**Calculated maximum zone-centre phonon frequency without LO shift, elastic constant C12 and shear modulus for crystals of space group P-3m1 that contain oxygen**

For 9 crystals of space group P-3m1 that contain oxygen, maximum zone-centre phonon frequency without LO shift, elastic constant C12 and shear modulus were calculated with MACE-MPA-0, using MACE 0.3.16. The results are collected below.

```
crystal      max. phonon at Γ, no LO shift (cm⁻¹)  C12 (GPa)  shear modulus (GPa)
LaLuSc2O6                                     660     113.59                   61
Ga2InBiO6                                     606     125.90                   60
Nb3CO2                                        498     194.84                   58
Ti4In2BO                                      451      90.65                   56
Li2Mg2Pb2O5                                   538      78.91                   44
CdCu2GeO4                                     628      62.20                   27
CdCu2SnO4                                     642      58.35                   25
SrPbO2                                        432      77.63                   25
ZnAg2SnO4                                     537      61.52                   18
```

Most crystals with a higher elastic constant C12 also have a higher shear modulus, with some exceptions. Compare Nb3CO2 and LaLuSc2O6. With 194.84 GPa, the elastic constant C12 of Nb3CO2 is higher than the 113.59 GPa of LaLuSc2O6, yet its shear modulus, 58 GPa, is lower than 61 GPa. LaLuSc2O6 and ZnAg2SnO4 mark the two ends of the range in shear modulus, with 61 GPa and 18 GPa.